For 7 crystals that contain nitrogen we ran SCAN calculations in VASP. The table shows the resulting effective hole mass, effective electron mass and band gap. Structure relaxation was done beforehand, using PBEsol.

```
crystal             hole mass (mₑ)  electron mass (mₑ)  band gap (eV)
B2PN (P3m1)                   0.31               0.406            0.5
YSc3Ga3N7 (R3m)               0.63               0.427            0.9
Al2Ga3InN6 (P3m1)             0.62               0.211            1.2
Mg2SiSnN4 (Ama2)              1.26               0.222            1.2
SrLi4N2 (I4_1/amd)            4.48               0.298            1.4
Zn3N2O8 (P2_1/c)              1.76               0.399            3.6
Si3N4 (P6_3/m)                1.02               0.494            5.0
```

The largest band gap in the table belongs to Si3N4 (5.0 eV). The smallest band gap belongs to B2PN (0.5 eV). On the whole, a larger effective hole mass goes with a larger band gap in this table. Expect some exceptions. The tendency does not hold for SrLi4N2 and Si3N4. The effective hole mass of SrLi4N2 is 4.48 mₑ and that of Si3N4 is 1.02 mₑ, but the band gap of SrLi4N2 (1.4 eV) is smaller than that of Si3N4 (5.0 eV).